Summary of substitution energy and change in volume per atom for point defects in crystals that contain indium

The table below gives the calculated substitution energy and change in volume per atom of 10 point defects in crystals that contain indium, obtained with PBEsol in VASP.

```
crystal,crystal structure,defect,substitution energy (eV),change in volume (%)
Ga2InN3,P6_3mc,"Al-doped, cell of 36 atoms",-1.656,-0.4
InHg,R-3m,"Sn-doped, +2.4% biaxial strain in the (0001) plane, cell of 32 atoms",0.117,-0.3
InCo3SnS2,R-3m,"P-doped, cell of 28 atoms",0.791,-1.8
GaInAsP,R3m,"Si-doped, cell of 32 atoms",1.176,-0.5
AlIn2N3,P3m1,"Si-doped, cell of 24 atoms",1.298,-0.1
InAlN2,R3m,"S-doped, cell of 28 atoms",1.708,4.4
AlIn3PN3,P3m1,"Pb-doped, cell of 32 atoms",2.055,1.5
Sc3InN4,Pmmm,"C-doped, cell of 32 atoms",3.615,0.7
InCuO2,R-3m,"N-doped, cell of 28 atoms",3.750,0.2
MgAlInO4,Imma,"Zn-doped, cell of 28 atoms",5.643,1.5
```

At the top end, S-doped InAlN2 reaches a change in volume per atom of 4.4 %, and at the bottom end P-doped InCo3SnS2 has -1.8 %. Crystals with a higher substitution energy tend to have a larger change in volume per atom as well. One exception is N-doped InCuO2, whose substitution energy of 3.750 eV is higher than the 1.708 eV of S-doped InAlN2, whilst its change in volume per atom, 0.2 %, is smaller than 4.4 %. Of the crystals listed, 4 contain aluminium. Their mean change in volume per atom is 1.8 %, compared with -0.4 % for the rest.